**Computed minimum direct gaps for a set of crystals that contain indium**

Using PBE0 as implemented in VASP, we computed the minimum direct gaps of 17 crystals that contain indium, and the table shows them side by side. Before these calculations, the crystal structures were relaxed with PBEsol. The mean atomic mass is not a calculated result. It follows directly from the chemical formula. Not all of these crystals are known to be makeable. Calculations like these cannot settle that, and some of the crystals exist only on paper.

\begin{tabular}{lrrr}
\hline
crystal & structure & mean atomic mass (u) & minimum direct gap (eV) \\
\hline
InSb & wurtzite & 118.29 & 1.02 \\
GaInSb2 & R3m & 107.02 & 0.82 \\
AlInCu2Te4 & I-4 & 97.41 & 2.05 \\
GaInSbAs & Pmm2 & 95.31 & 0.28 \\
In3As2P & P3m1 & 87.55 & 1.29 \\
In7As3P4 & Cm & 82.31 & 1.62 \\
Ga3InAs4 & P-43m & 77.96 & 1.60 \\
AlGaInAs3 & Pmm2 & 72.72 & 2.00 \\
Cs2InCuCl6 & P-3m1 & 65.69 & 3.72 \\
Cs2InAgF6 & Fm-3m & 60.25 & 4.76 \\
Cs2NaInF6 & Fm-3m & 51.76 & 8.65 \\
Ga3InN4 & P-4m2 & 47.50 & 2.78 \\
ScInO3 & R3c & 41.55 & 5.15 \\
Sc3GaInN5 & I4mm & 38.94 & 2.30 \\
Sc2AlInN4 & I-4m2 & 35.97 & 3.52 \\
Al3InN4 & P3m1 & 31.47 & 3.31 \\
ScAl2InO6 & R3 & 30.97 & 6.27 \\
\hline
\end{tabular}

Crystals with a higher mean atomic mass tend to have a smaller minimum direct gap. One pair that goes against it is Cs2NaInF6 and Al3InN4. Although Cs2NaInF6 has the higher mean atomic mass, 51.76 u compared with 31.47 u, its minimum direct gap of 8.65 eV is larger than the 3.31 eV of Al3InN4. Of all the crystals listed, Cs2NaInF6 has the largest minimum direct gap (8.65 eV) and GaInSbAs the smallest minimum direct gap (0.28 eV). A mean minimum direct gap of 5.71 eV for the 3 crystals that contain caesium stands against 2.43 eV for all the others.